### Crystals of three elements: density, formation energy and volume per atom

I ran 15 crystals of three elements through GPAW 26.7.0 at the PBE level. The table gives their density, formation energy and volume per atom. I didn't calculate the mean atomic mass. It's taken from the formula of each crystal.

```
crystal                mean atomic mass (u)  density (g/cm³)  formation energy (eV/atom)  volume per atom (Å³)
Sc2PCl3 (P4/mmm)                       37.9            2.759                       -1.63                22.791
Na4Br3F (Pm-3m)                        43.8            2.946                       -1.80                24.704
KRu2S6 (Fd-3m)                         48.2            3.466                       -0.12                23.078
Si3Ge3Sn2 (P3m1)                       67.4            4.409                        0.10                25.402
Cu7AgO4 (C2/m)                         51.4            6.066                       -0.34                14.068
BaAg2Se2 (I4/mmm)                     102.2            6.647                       -0.86                25.532
ZnCd4O5 (I4/m)                         59.5            7.692                       -1.03                12.846
MnFeNi2 (Pmmm)                         57.0            7.980                        0.00                11.869
ScAuGe (half-Heusler)                 104.9            8.425                       -0.72                20.666
GePb3C2 (C222_1)                      119.7            8.588                        1.12                23.146
Pd4SiGe3 (Pm)                          84.0            8.600                       -0.47                16.211
LuFe2B2 (I4/mmm)                       61.7            9.209                       -0.46                11.117
Zr2HfN3 (I4/mmm)                       67.2            9.331                       -1.74                11.951
Lu2AgGe2 (P4/mbm)                     120.6            9.666                       -0.64                20.721
Ag2PdSn (Pm)                          110.2           10.040                       -0.17                18.230
```

If you sort by density, the mean atomic mass mostly rises along with it. A higher density tends to mean a higher mean atomic mass. Si3Ge3Sn2 and MnFeNi2 are a counterexample. With 7.980 g/cm³ against 4.409 g/cm³, MnFeNi2 has the higher density. But its mean atomic mass is lower: 57.0 u, against 67.4 u for Si3Ge3Sn2. Volume per atom explains why Si3Ge3Sn2 is the less dense one. It is 25.402 Å³ for Si3Ge3Sn2 and 11.869 Å³ for MnFeNi2. This outweighs the heavier atoms of Si3Ge3Sn2.

Keep in mind that PBE usually overestimates volumes slightly. The densities are then slightly low.